# Crystals that contain cobalt: degree of spin polarisation near the Fermi level, density of states near the Fermi level and net spin moment per atom

Calculated data: degree of spin polarisation near the Fermi level, density of states near the Fermi level and net spin moment per atom of 10 crystals that contain cobalt. Method: PBE+rVV10L. Program: VASP 6.6.1. Before these calculations, all structures had been relaxed with PBEsol. Mean atomic mass comes from the formula alone, not from the calculations.

| crystal | structure | mean atomic mass (u) | degree of spin polarisation (%) | DOS within 0.2 eV of the Fermi level (states/eV per atom) | net moment per atom (μB) |
|---|---|---|---|---|---|
| In2Co3Pd3Sb2 | Pmm2 | 97 | 30.24 | 0.7 | 0.245 |
| FeCo3Ni3Ge | P4mm | 60 | 39.97 | 0.9 | 0.945 |
| BaCoO3 | P6_3/mmc | 49 | 95.36 | 0.5 | 0.200 |
| Co2Ni2PdPt | P3m1 | 89 | 71.52 | 1.2 | 0.911 |
| In2Co3Pd3Bi2 | Pmm2 | 114 | 24.63 | 0.7 | 0.256 |
| CoRh | R-3m | 81 | 23.32 | 1.5 | 1.119 |
| MnCo6Pt | P4/mmm | 75 | 21.92 | 1.6 | 1.268 |
| In2Co3Pd3Sn2 | Pmm2 | 96 | 32.07 | 0.9 | 0.249 |
| Ta2CoRu | P4/mmm | 130 | 10.43 | 1.0 | 0.374 |
| K3CoF6 | Fm-3m | 29 | 99.97 | 0.8 | 0.400 |

Net spin moment per atom and density of states near the Fermi level tend to rise together. Where the net spin moment per atom is larger, the density of states near the Fermi level is mostly higher. FeCo3Ni3Ge goes against this: its net spin moment per atom is larger than that of Ta2CoRu (0.945 μB against 0.374 μB), yet its density of states near the Fermi level is lower (0.9 states/eV per atom against 1.0 states/eV per atom).

The net spin moment per atom of MnCo6Pt is 1.268 μB, the largest here. The net spin moment per atom of BaCoO3 is 0.200 μB, the smallest here. Split the table by whether the crystals contain indium. The 3 that do have a mean net spin moment per atom of 0.250 μB. The others average 0.745 μB. These calculations do not show whether all of these crystals can be made. Some exist only on paper.